Below are the distance to the site's neighbours, density of states near the Fermi level and change in volume per atom for 13 point defects in crystals that contain nitrogen, calculated with PBEsol as implemented in the unnamed plane-wave code.

```
crystal	crystal structure	defect	mean distance to neighbours (Å)	DOS within 0.4 eV of the Fermi level (states/eV per atom)	change in volume (%)
TaNb4N5	P-6m2	W-doped, cell of 40 atoms	2.185	0.10	-0.3
Ti2N	I4_1/amd	25% V	1.987	0.56	-3.8
Hf3Nb5N8	Pmm2	As-doped, cell of 32 atoms	2.406	0.32	4.2
MgMnMo2N4	P-3m1	Cu-doped, cell of 32 atoms	2.210	0.28	-0.1
NbN	NiAs type	Re-doped, cell of 36 atoms	2.136	0.21	-0.3
ZrHfTiN3	P3m1	25% Sc	2.236	0.33	-0.6
TiMo3N4	P-6m2	Sb-doped, cell of 32 atoms	2.371	0.42	2.7
TiMoN2	C2/m	V-doped, cell of 32 atoms	2.086	0.38	-0.8
MoN	P6_3/mmc	6.25% O	2.211	0.44	0.3
Hf5C2N3	R-3m	S-doped, cell of 30 atoms	2.472	0.25	2.5
HfN	rock salt	Nb-doped, cell of 54 atoms	2.276	0.29	-0.2
TaMoN2	P-6	Nb-doped, cell of 36 atoms	2.147	0.48	0.3
Zr2TiN3	P-3m1	Hf-doped, cell of 24 atoms	2.226	0.34	-0.2
```

There is a general tendency for the distance to the site's neighbours to be larger where the change in volume per atom is larger, with some exceptions. The trend breaks for Nb-doped TaMoN2 relative to ZrHfTiN3 with 25% Sc, where a larger change in volume per atom (0.3 % rather than −0.6 %) comes with a distance to the site's neighbours that is smaller, namely 2.147 Å rather than 2.236 Å. Averaged over the 4 entries that contain hafnium, the distance to the site's neighbours is 2.348 Å, while the remaining crystals average 2.173 Å.